The elastic constant C12, Poisson's ratio, transverse speed of sound and maximum zone-centre phonon frequency without LO shift listed here for 12 crystals of two elements are calculated values. We obtained them with r2SCAN in VASP 6.6.1.

```
crystal    structure  C12 (GPa)  Poisson's ratio  transverse speed of sound (km/s)  max. phonon at Γ, no LO shift (cm⁻¹)
SiGe           I-4m2       25.9             0.21                             4.010                                   479
LaMg       CsCl type       28.6             0.24                             2.228                                   200
CdSe     zinc blende       46.4             0.37                             1.659                                   163
YSn3      Cu3Au type       56.8             0.36                             1.651                                   147
TiIn          P4/mmm       59.9             0.25                             2.957                                   236
WO3           P6/mmm       97.9             0.24                             4.351                                   989
VAl3          I4/mmm      101.5             0.17                             5.414                                   401
NiO        rock salt      131.0             0.30                             3.832                                   270
ThRh3     Cu3Au type      138.4             0.31                             2.470                                   174
ZrCo2    cubic Laves      150.5             0.30                             3.260                                   305
TaCo3     Cu3Au type      193.0             0.26                             3.487                                   276
TaN          WC type      214.0             0.21                             4.139                                   541
```

The maximum zone-centre phonon frequency without LO shift ranges from 147 cm⁻¹ for YSn3 to 989 cm⁻¹ for WO3. As a rule, the maximum zone-centre phonon frequency without LO shift is higher where the transverse speed of sound is higher. This is a tendency, not a strict law. Compare VAl3 with TaN. Although VAl3 has the higher transverse speed of sound (5.414 km/s, against 4.139 km/s), its maximum zone-centre phonon frequency without LO shift of 401 cm⁻¹ is lower than the 541 cm⁻¹ of TaN.